The table below lists the band gap, electron affinity and ionisation energy of 8 films with (11-20) faces, calculated with PBE in GPAW. Structural relaxation had been performed separately, with PBEsol, before the values reported here were computed.

| crystal | crystal structure | film | band gap (eV) | electron affinity (eV) | ionisation energy (eV) |
|---|---|---|---|---|---|
| Pb2SeS(11-20) | P3m1 | 7.6 Å | 1.6 | 2.8 | 4.4 |
| MgTiIn2N4(11-20) | P-6m2 | 7.0 Å | 0.8 | 3.8 | 4.7 |
| Zn2TeSe(11-20) | P3m1 | 8.3 Å | 2.0 | 3.5 | 5.5 |
| MgZnO2(11-20) | P3m1 | 9.8 Å | 2.1 | 3.6 | 5.7 |
| Al2GaP3(11-20) | P3m1 | 3.9 Å | 2.1 | 3.8 | 5.9 |
| MgZnSe2(11-20) | P3m1 | 10.2 Å | 2.3 | 3.6 | 5.9 |
| Zn2CdHgS4(11-20) | P3m1 | 5.9 Å | 2.1 | 3.9 | 6.0 |
| TiO2(11-20) | P6_222 | 6.7 Å | 2.7 | 4.2 | 6.8 |

Crystals with a larger electron affinity tend to have a higher ionisation energy as well, although the relation is not strict. A counterexample is provided by MgTiIn2N4(11-20) and MgZnO2(11-20). The former has the larger electron affinity, 3.8 eV as opposed to 3.6 eV, but the lower ionisation energy, 4.7 eV as opposed to 5.7 eV. The largest electron affinity in the table belongs to TiO2(11-20) (4.2 eV), whereas the smallest electron affinity is found for Pb2SeS(11-20) (2.8 eV).